Table of mean nearest-neighbour distance and density for crystals that contain aluminium

For each of 16 crystals that contain aluminium, the table records the mean nearest-neighbour distance and density as calculated with PET-MAD-S 1.6 in UPET.

| crystal | structure | mean nearest-neighbour distance (Å) | density (g/cm³) |
|---|---|---|---|
| Al2B4P5N | Cm | 1.8690 | 2.878 |
| Al5BN6 | P3m1 | 1.8011 | 3.277 |
| LiAlO2 | R-3m | 1.9538 | 3.442 |
| Al3GaIn2P6 | Cm | 2.3962 | 3.541 |
| Al5InSbAs3P2 | Cm | 2.4481 | 3.806 |
| ScAlN2 | I4_1/amd | 2.0263 | 4.198 |
| Sc3Al2N5 | I4/mmm | 2.0980 | 4.205 |
| AlCuSn2P4 | I-4 | 2.3608 | 4.244 |
| Al2Ga4P3N3 | Pm | 2.0491 | 4.253 |
| NbAlO4 | C2/m | 1.8600 | 4.327 |
| Al2GaSbAs2 | I-4m2 | 2.5093 | 4.375 |
| Al3InSe4 | Pm-3m | 2.7714 | 4.989 |
| AlGa4Sb4N | Cm | 2.3853 | 5.433 |
| HfNbAl6 | C2/m | 2.7282 | 5.492 |
| Zr4Al2SbP | Pm | 2.6862 | 6.053 |
| AlAg6Sb | Pmm2 | 2.8716 | 9.112 |

There is a general tendency for the mean nearest-neighbour distance to be larger in crystals with a higher density. Compared with Al3GaIn2P6, NbAlO4 has the higher density (4.327 g/cm³ against 3.541 g/cm³) and yet the smaller mean nearest-neighbour distance (1.8600 Å against 2.3962 Å). A further exception is found in Al2Ga4P3N3 and Al5InSbAs3P2. Although the density of Al2Ga4P3N3 is higher, at 4.253 g/cm³ compared with 3.806 g/cm³, its mean nearest-neighbour distance (2.0491 Å) is smaller than that of Al5InSbAs3P2 (2.4481 Å). At one end of the range stands AlAg6Sb, with a mean nearest-neighbour distance of 2.8716 Å. At the other stands Al5BN6, with 1.8011 Å.